Electron affinity and minimum direct gap for a set of films that contain barium

We ran LAK calculations in VASP for 8 films that contain barium and report their electron affinity and minimum direct gap in the following table. The relaxation of the structures was carried out with r2SCAN, before the calculations reported here.

| crystal | crystal structure | film | electron affinity (eV) | minimum direct gap (eV) |
|---|---|---|---|---|
| BaSrTe2(001) | – | 13 Å, Ba at the surface | 2.17 | 2.06 |
| BaO2(001) | I4/mmm | 10.1 Å | 1.72 | 2.98 |
| Ba2YNbO6(110) | Fm-3m | 9.0 Å | 3.06 | 2.50 |
| Ba2TlPCl2(11-20) | P-6m2 | 8.9 Å | 2.28 | 0.66 |
| BaCSNCl(010) | P2_1/m | 7.0 Å | 1.29 | 4.45 |
| BaCd2P2(10-11) | P-3m1 | 3.4 Å | 2.44 | 1.61 |
| BaCl2(001) | Pnma | 9.4 Å | 1.29 | 6.01 |
| BaGeO3(001) | P2_12_12_1 | 6.4 Å | 1.31 | 4.26 |

In most cases, the crystal with the larger electron affinity has the smaller minimum direct gap. An example that does not fit is Ba2YNbO6(110), whose electron affinity (3.06 eV) is larger than that of Ba2TlPCl2(11-20) (2.28 eV), although its minimum direct gap (2.50 eV) is larger than that of Ba2TlPCl2(11-20) (0.66 eV).